## Computed elastic constant C12, minimum optical phonon frequency and elastic constant C33 of crystals of space group I-4m2

Listed below are 16 crystals of space group I-4m2 with their elastic constant C12, minimum optical phonon frequency and elastic constant C33, all calculated with MACE-MPA-0+D3(BJ) in MACE.

```json
[
  {"crystal": "AlGa4As5", "C12 (GPa)": 34.9, "min. optical phonon at Γ (cm⁻¹)": 59.62, "C33 (GPa)": 107.1},
  {"crystal": "ScTaO4", "C12 (GPa)": 105.1, "min. optical phonon at Γ (cm⁻¹)": 101.48, "C33 (GPa)": 194.1},
  {"crystal": "In3AsP2", "C12 (GPa)": 36.6, "min. optical phonon at Γ (cm⁻¹)": 58.28, "C33 (GPa)": 90.1},
  {"crystal": "AlGa4Sb5", "C12 (GPa)": 23.2, "min. optical phonon at Γ (cm⁻¹)": 46.14, "C33 (GPa)": 75.0},
  {"crystal": "RbInH4", "C12 (GPa)": 16.5, "min. optical phonon at Γ (cm⁻¹)": -140.58, "C33 (GPa)": 31.6},
  {"crystal": "LuNbSi2O8", "C12 (GPa)": 70.0, "min. optical phonon at Γ (cm⁻¹)": 125.37, "C33 (GPa)": 459.0},
  {"crystal": "Hf2SiSnO8", "C12 (GPa)": 116.9, "min. optical phonon at Γ (cm⁻¹)": 58.02, "C33 (GPa)": 429.9},
  {"crystal": "AlGa4P5", "C12 (GPa)": 41.9, "min. optical phonon at Γ (cm⁻¹)": 72.29, "C33 (GPa)": 123.4},
  {"crystal": "Mg2Zn3O5", "C12 (GPa)": 73.8, "min. optical phonon at Γ (cm⁻¹)": 94.43, "C33 (GPa)": 135.7},
  {"crystal": "ScNbSi2O8", "C12 (GPa)": 78.8, "min. optical phonon at Γ (cm⁻¹)": 133.23, "C33 (GPa)": 452.5},
  {"crystal": "Ge2CO2", "C12 (GPa)": 33.2, "min. optical phonon at Γ (cm⁻¹)": 166.37, "C33 (GPa)": 101.3},
  {"crystal": "ZrGeO4", "C12 (GPa)": 111.5, "min. optical phonon at Γ (cm⁻¹)": 136.91, "C33 (GPa)": 238.8},
  {"crystal": "NbAlSi2O8", "C12 (GPa)": 243.8, "min. optical phonon at Γ (cm⁻¹)": 53.70, "C33 (GPa)": 415.8},
  {"crystal": "CdHg4S5", "C12 (GPa)": 35.4, "min. optical phonon at Γ (cm⁻¹)": 18.90, "C33 (GPa)": 62.5},
  {"crystal": "ZnHg4Te5", "C12 (GPa)": 22.0, "min. optical phonon at Γ (cm⁻¹)": 18.00, "C33 (GPa)": 51.8},
  {"crystal": "Pb2CO2", "C12 (GPa)": 69.7, "min. optical phonon at Γ (cm⁻¹)": 28.84, "C33 (GPa)": 117.0}
]
```

Across the table, elastic constant C33 mostly increases along with elastic constant C12, so a higher elastic constant C12 tends to mean a higher elastic constant C33. Consider ZrGeO4 and LuNbSi2O8. Although the elastic constant C12 of ZrGeO4 is higher (111.5 GPa against 70.0 GPa), its elastic constant C33 is lower: 238.8 GPa against 459.0 GPa. The 4 crystals that contain silicon have a mean elastic constant C12 of 127.4 GPa, the others one of 50.3 GPa. For LuNbSi2O8 and Pb2CO2, the elastic constant C12 hardly differs (70.0 GPa against 69.7 GPa), while the elastic constant C33 does (459.0 GPa against 117.0 GPa).

In this table, a negative frequency stands for an imaginary one. Any such value shows the structure to be unstable as given.